Ionisation energy and electron affinity for films with (010) faces

Here is what I got for 13 films with (010) faces. The table lists their ionisation energy and electron affinity, all calculated with optB88-vdW in CP2K 2026.2. For the structures I used PBEsol relaxations done in advance, with a different method from the one used here.

<table>
<tr><th>crystal</th><th>crystal structure</th><th>film</th><th>ionisation energy (eV)</th><th>electron affinity (eV)</th></tr>
<tr><td>HfTiO4(010)</td><td>P2_1/m</td><td>5.8 Å</td><td>7.84</td><td>3.719</td></tr>
<tr><td>Al2O3(010)</td><td>Pbcn</td><td>9.6 Å</td><td>6.74</td><td>4.196</td></tr>
<tr><td>LiGaS2(010)</td><td>Pna2_1</td><td>15.8 Å</td><td>6.59</td><td>3.771</td></tr>
<tr><td>Ga2Se3(010)</td><td>Cc</td><td>5.8 Å</td><td>5.65</td><td>4.243</td></tr>
<tr><td>ZnCd2Te3(010)</td><td>Imm2</td><td>20.2 Å</td><td>5.23</td><td>3.997</td></tr>
<tr><td>Nb2AsP(010)</td><td>Imm2</td><td>3.4 Å</td><td>5.06</td><td>4.983</td></tr>
<tr><td>AlBN2(010)</td><td>Cm</td><td>6.8 Å</td><td>4.84</td><td>2.972</td></tr>
<tr><td>TiPdSi2(010)</td><td>Pmc2_1</td><td>4.8 Å</td><td>4.81</td><td>4.617</td></tr>
<tr><td>PdSeS(010)</td><td>Pca2_1</td><td>11.4 Å</td><td>4.57</td><td>4.537</td></tr>
<tr><td>Si2GeC(010)</td><td>Cm</td><td>6.9 Å</td><td>4.42</td><td>4.322</td></tr>
<tr><td>YSc3InN5(010)</td><td>Imm2</td><td>6.9 Å</td><td>4.00</td><td>3.242</td></tr>
<tr><td>BaH2(010)</td><td>Pnma</td><td>8.2 Å</td><td>3.91</td><td>1.315</td></tr>
<tr><td>Y2Sc3N5(010)</td><td>Immm</td><td>9.3 Å</td><td>3.59</td><td>3.410</td></tr>
</table>

I can't see any clear relation between the ionisation energy and the electron affinity in this table. I get the largest electron affinity for Nb2AsP(010), 4.983 eV, and the smallest electron affinity for BaH2(010), 1.315 eV.